## Computed values of density of states near the Fermi level, formation energy and mean nearest-neighbour distance for crystals that contain tantalum

The table below lists the density of states near the Fermi level, formation energy and mean nearest-neighbour distance of 11 crystals that contain tantalum, all calculated with PBE in VASP.

| crystal | DOS within 0.2 eV of the Fermi level (states/eV per atom) | formation energy (eV/atom) | mean nearest-neighbour distance (Å) |
|---|---|---|---|
| TaNb2W2 (I4/mmm) | 0.9 | -0.063 | 2.794 |
| Ta3Al5 (Pmmm) | 0.5 | -0.225 | 2.774 |
| TiTaCu2 (Pmm2) | 0.7 | 0.170 | 2.730 |
| TiTaAl6 (P4/mmm) | 0.3 | -0.365 | 2.721 |
| Li2Ta2P3Cl3 (Amm2) | 0.4 | -0.592 | 2.533 |
| TiTaCo2 (Pmm2) | 1.0 | -0.261 | 2.524 |
| Ta3NbP4 (Pmmm) | 0.7 | -0.484 | 2.512 |
| TaMoN2 (Pmm2) | 0.4 | -0.745 | 2.204 |
| ZrTiTaN3 (P3m1) | 0.4 | -1.448 | 2.194 |
| BaCaTa2O6 (I-42m) | 0.2 | -2.810 | 2.187 |
| ScTaH2 (Pmmm) | 0.4 | -0.278 | 1.941 |

- The formation energy is highest for TiTaCu2 (0.170 eV/atom) and lowest for BaCaTa2O6 (-2.810 eV/atom).
- The formation energy follows the mean nearest-neighbour distance fairly well here. In most pairs of crystals, the one with the larger mean nearest-neighbour distance also has the higher formation energy.
- One exception is worth pointing out: Li2Ta2P3Cl3 has a larger mean nearest-neighbour distance than ScTaH2 (2.533 Å against 1.941 Å), but its formation energy is lower, -0.592 eV/atom compared with -0.278 eV/atom.